Exercise: band gap and ionisation energy of films with (11-20) faces

Below are 10 films with (11-20) faces. Their band gap and ionisation energy were computed at the LDA level with PySCF 2.15.1. All crystal structures had been optimized with PBEsol before the calculations.

```
crystal,crystal structure,film,band gap (eV),ionisation energy (eV)
CdS(11-20),NiAs type,11.5 Å,0.960,6.329
Cd2SeS(11-20),P3m1,6.3 Å,1.826,6.072
Al2InAsP2(11-20),P3m1,4.0 Å,1.963,6.053
AlIn4P5(11-20),R3m,8.2 Å,1.297,5.522
CdHgTeS(11-20),R3m,8.7 Å,0.871,5.401
In2CS(11-20),P3m1,7.6 Å,0.452,5.302
Ge2SnS3(11-20),P3m1,3.8 Å,1.055,5.231
SnPbTeSe(11-20),R3m,8.8 Å,0.706,4.859
Ge2Sn3C(11-20),P3m1,4.1 Å,0.355,4.837
Sn2PbS3(11-20),P-3m1,8.2 Å,0.785,4.670
```

The highest ionisation energy in the table belongs to CdS(11-20), at 6.329 eV. The lowest belongs to Sn2PbS3(11-20), at 4.670 eV. Next we compare the band gap with the ionisation energy. Crystals with a larger band gap mostly have a higher ionisation energy as well.

Al2InAsP2(11-20) and CdS(11-20) run against this tendency. Although Al2InAsP2(11-20) has the larger band gap (1.963 eV, compared with 0.960 eV for CdS(11-20)), its ionisation energy of 6.053 eV is lower than the 6.329 eV of CdS(11-20). Split the table into two groups. The 4 crystals that contain tin have a mean ionisation energy of 4.899 eV. The others have a mean of 5.780 eV.